# Crystals of space group P4_2/mnm compared by lattice parameter a, maximum zone-centre phonon frequency without LO shift and lattice thermal conductivity at 300 K

The table below lists the lattice parameter a, maximum zone-centre phonon frequency without LO shift and lattice thermal conductivity at 300 K of 9 crystals of space group P4_2/mnm, calculated with r2SCAN in the unnamed plane-wave code.

| crystal | a (Å) | max. phonon at Γ, no LO shift (cm⁻¹) | lattice thermal conductivity at 300 K (W/(m K)) |
|---|---|---|---|
| MgTe | 7.7937 | 277 | 5.7 |
| MgSe | 7.1653 | 316 | 10.1 |
| MgS | 6.8209 | 368 | 20.4 |
| AlP | 6.6420 | 467 | 53.4 |
| Ga3Os | 6.4831 | 308 | 6.8 |
| Ga3Ru | 6.4605 | 315 | 6.0 |
| Ga3Fe | 6.1852 | 346 | 6.1 |
| MgO | 5.4985 | 626 | 78.6 |
| GaN | 5.4681 | 752 | 148.2 |

The lattice thermal conductivity at 300 K mostly rises along with the maximum zone-centre phonon frequency without LO shift. Ga3Ru and Ga3Os go against this: Ga3Ru has a maximum zone-centre phonon frequency without LO shift of 315 cm⁻¹ and Ga3Os one of 308 cm⁻¹, but the lattice thermal conductivity at 300 K is 6.0 W/(m K) for Ga3Ru and 6.8 W/(m K) for Ga3Os, so that of Ga3Ru is lower. Of all the crystals listed, GaN comes out with the highest lattice thermal conductivity at 300 K (148.2 W/(m K)), while MgTe has the lowest (5.7 W/(m K)).